**A computational survey of mean nearest-neighbour distance and density in crystals that contain gold**

Using MACE 0.3.16 at the MACE-MPA-0 level, I obtained the mean nearest-neighbour distance and density for 20 crystals that contain gold, as tabulated below. The column of mean atomic masses reflects only the composition given by each formula, not the calculations.

```
crystal          structure  mean nearest-neighbour distance (Å)  mean atomic mass (u)  density (g/cm³)
MnInNiAu             F-43m                                 2.76                106.36            10.91
FeAu7                Im-3m                                 2.85                179.33            16.77
AlCu5Au2            I4/mmm                                 2.58                 92.33            11.09
NbAu             CsCl type                                 2.89                144.94            13.00
AgAuSn3                 C2                                 2.86                132.19             9.03
AuPdSn2              P-3m1                                 2.78                135.20            10.14
Au2Sb               P4/nmm                                 2.89                171.90            13.29
CuAu3           Cu3Au type                                 2.87                163.61            16.25
HoAuSn        half-Heusler                                 2.91                160.20            10.57
KLi2AuO2                P1                                 2.04                 46.99             4.87
InCoAu            P6_3/mmc                                 2.67                123.57            12.51
ZnAu2SnSe4           I-42m                                 2.56                111.74             6.88
In5Au3Sn3Sb           Amm2                                 2.91                136.91             8.38
In2Cu2Ag2Au3          P3m1                                 2.76                129.26            12.24
AuPt             CsCl type                                 2.80                196.03            19.20
ScMnAu2O4            P-3m1                                 2.08                 69.73             8.39
Ti3Au                Pm-3n                                 2.62                 85.14             8.58
YAuO2             P6_3/mmc                                 2.10                 79.47             7.72
CuAu                  Pmmn                                 2.65                130.26            14.20
CsZrAuN2             P-4m2                                 2.43                 89.82             6.68
```

- Crystals with a larger mean nearest-neighbour distance tend to have a higher mean atomic mass as well.
- An exception: In5Au3Sn3Sb has a larger mean nearest-neighbour distance than AuPt (2.91 Å against 2.80 Å), yet its mean atomic mass of 136.91 u is lower than the 196.03 u of AuPt.
- AuPdSn2 and AuPt have nearly the same mean nearest-neighbour distance (2.78 Å and 2.80 Å) but clearly different mean atomic masses (135.20 u and 196.03 u).